# Overview of density of states near the Fermi level and work function in films that contain copper

The following 12 films that contain copper were calculated with r2SCAN+rVV10 in VASP. The table gives their density of states near the Fermi level and work function. Before the present calculations, each structure was relaxed with PBEsol.

```json
[
  {"crystal": "LaCuSb2(100)", "crystal structure": "P4/nmm", "film": "8.7 Å", "DOS within 0.2 eV of the Fermi level (states/eV per atom)": 0.34, "work function (eV)": 3.79},
  {"crystal": "La2Al6NiCu(100)", "crystal structure": "–", "film": "8 Å, Ni at the surface", "DOS within 0.2 eV of the Fermi level (states/eV per atom)": 0.64, "work function (eV)": 3.96},
  {"crystal": "Ti4CuAg(110)", "crystal structure": "P4/mmm", "film": "4.1 Å", "DOS within 0.2 eV of the Fermi level (states/eV per atom)": 1.56, "work function (eV)": 4.00},
  {"crystal": "LaAl3Cu(100)", "crystal structure": "–", "film": "8 Å, Cu at the surface", "DOS within 0.2 eV of the Fermi level (states/eV per atom)": 0.56, "work function (eV)": 4.03},
  {"crystal": "Al2Cu(001)", "crystal structure": "P2/m", "film": "19.6 Å", "DOS within 0.2 eV of the Fermi level (states/eV per atom)": 0.32, "work function (eV)": 4.37},
  {"crystal": "TiAlCoCu(110)", "crystal structure": "P4mm", "film": "9.9 Å", "DOS within 0.2 eV of the Fermi level (states/eV per atom)": 0.66, "work function (eV)": 4.42},
  {"crystal": "Ni6Cu2AuSn3(10-10)", "crystal structure": "P-3m1", "film": "3.6 Å", "DOS within 0.2 eV of the Fermi level (states/eV per atom)": 0.60, "work function (eV)": 4.50},
  {"crystal": "Al4CuPt(110)", "crystal structure": "Cmme", "film": "6.6 Å", "DOS within 0.2 eV of the Fermi level (states/eV per atom)": 0.36, "work function (eV)": 4.58},
  {"crystal": "Ni2CuSn(010)", "crystal structure": "Ama2", "film": "9.2 Å", "DOS within 0.2 eV of the Fermi level (states/eV per atom)": 0.69, "work function (eV)": 4.66},
  {"crystal": "Cu3Pt(010)", "crystal structure": "C2/m", "film": "4.1 Å", "DOS within 0.2 eV of the Fermi level (states/eV per atom)": 0.44, "work function (eV)": 4.74},
  {"crystal": "Al6Ni5Cu(010)", "crystal structure": "Cmmm", "film": "12.2 Å", "DOS within 0.2 eV of the Fermi level (states/eV per atom)": 0.42, "work function (eV)": 4.84},
  {"crystal": "CuSe2(100)", "crystal structure": "Pnnm", "film": "12.5 Å", "DOS within 0.2 eV of the Fermi level (states/eV per atom)": 0.45, "work function (eV)": 5.20}
]
```

Sorting by density of states near the Fermi level does not produce any recognizable order in the work function. At 1.56 states/eV per atom, the density of states near the Fermi level of Ti4CuAg(110) is the highest in the set. The density of states near the Fermi level of Al2Cu(001), 0.32 states/eV per atom, is the lowest.